### Computed volume per atom, effective electron mass and density for crystals of space group Pnma

Below are 9 crystals of space group Pnma. For each one the table gives the volume per atom, effective electron mass and density, as calculated with LDA in VASP.

| crystal | volume per atom (Å³) | electron mass (mₑ) | density (g/cm³) |
|---|---|---|---|
| CaHfO3 | 12.162 | 0.79 | 7.3 |
| BiSeBr | 27.845 | 0.26 | 7.3 |
| BiSeCl | 26.177 | 0.29 | 6.8 |
| CaGeO3 | 10.120 | 0.61 | 5.3 |
| BiSeI | 30.588 | 0.24 | 7.5 |
| SbSI | 27.639 | 0.31 | 5.6 |
| CaZrO3 | 12.423 | 0.83 | 4.8 |
| CaSiO3 | 8.917 | 0.49 | 4.3 |
| CaTiO3 | 10.742 | 0.70 | 4.2 |

Of all entries, BiSeI has the largest volume per atom at 30.588 Å³, and CaSiO3 has the smallest volume per atom at 8.917 Å³. In most cases, the crystals with a higher density also show a larger volume per atom. Counterexample: CaHfO3, density 7.3 g/cm³, volume per atom 12.162 Å³, against SbSI, density 5.6 g/cm³, volume per atom 27.639 Å³. The density is higher for CaHfO3, the volume per atom smaller. Density is the mean atomic mass divided by the volume per atom. With mass in u and volume in Å³, multiplying by 1.6605 gives g/cm³. On average, the volume per atom is 10.873 Å³ for the 5 crystals that contain calcium, and 28.062 Å³ for the others. In the series BiSeCl 26.177 Å³, BiSeBr 27.845 Å³, BiSeI 30.588 Å³, only one element changes, moving down its group, and the volume per atom rises at every step.